Crystals that contain lithium compared by density of states near the Fermi level and formation energy

This table covers 8 crystals that contain lithium. Its columns give the density of states near the Fermi level and formation energy, computed with PBEsol using VASP. The mean atomic mass is not a calculated result. It follows directly from the formula.

```
crystal,structure,mean atomic mass (u),DOS within 0.2 eV of the Fermi level (states/eV per atom),formation energy (eV/atom)
LiAuIr,Imma,132,0.415,0.00
Li2WGeTe6,R3,104,0.618,-0.17
LiAg2Sb,Heusler,86,0.120,-0.21
Li3Zn2Bi2,C2/m,81,0.254,-0.30
LiAg,CsCl type,57,0.293,-0.19
LiZrSiAs,P4/nmm,50,0.195,-0.86
KLiMoCl6,F-43m,39,0.495,-1.29
LiFeP,P4/nmm,31,0.504,-0.71
```

In the table, LiAuIr has the highest formation energy. That value is 0.00 eV/atom. At the other end sits KLiMoCl6, with -1.29 eV/atom. Put the formation energy next to the mean atomic mass. Where the formation energy is higher, the mean atomic mass is mostly higher as well. Not every pair follows this. For LiAg, the formation energy is -0.19 eV/atom, above the -0.21 eV/atom of LiAg2Sb. But the mean atomic mass of LiAg is 57 u, which is lower than the 86 u of LiAg2Sb.